Using r2SCAN in the unnamed code, the density, band gap and volume per atom were calculated for 7 crystals that contain sulfur, and the results are tabulated below. Mean atomic masses are given for reference and follow from the formulae.

\begin{tabular}{lrrrrr}
\hline
crystal & structure & density (g/cm³) & mean atomic mass (u) & band gap (eV) & volume per atom (Å³) \\
\hline
Pb3SeS2 & I4/mmm & 7.66 & 127.4 & 0.64 & 27.6 \\
HgTe4S & Pmmn & 6.22 & 123.8 & 0.00 & 33.0 \\
Na2Ta2S3O3 & R3 & 5.62 & 55.2 & 1.46 & 16.3 \\
GaS & rock salt & 4.76 & 50.9 & 0.00 & 17.7 \\
CsLaS2 & R-3m & 4.24 & 84.0 & 2.84 & 32.9 \\
LiCuS & P4/nmm & 3.95 & 34.2 & 1.62 & 14.4 \\
TiS2 & rutile & 3.16 & 37.3 & 0.00 & 19.6 \\
\hline
\end{tabular}

As a tendency, a higher density goes with a higher mean atomic mass. Na2Ta2S3O3 and CsLaS2 run against this: Na2Ta2S3O3 has the higher density (5.62 g/cm³ against 4.24 g/cm³), yet its mean atomic mass is lower, 55.2 u against 84.0 u. Density equals mean atomic mass over volume per atom. CsLaS2 has the heavier atoms, but at 32.9 Å³ per atom, against 16.3 Å³ for Na2Ta2S3O3, they are spread out enough to make it the less dense. Values of density range from 3.16 g/cm³ for TiS2 to 7.66 g/cm³ for Pb3SeS2.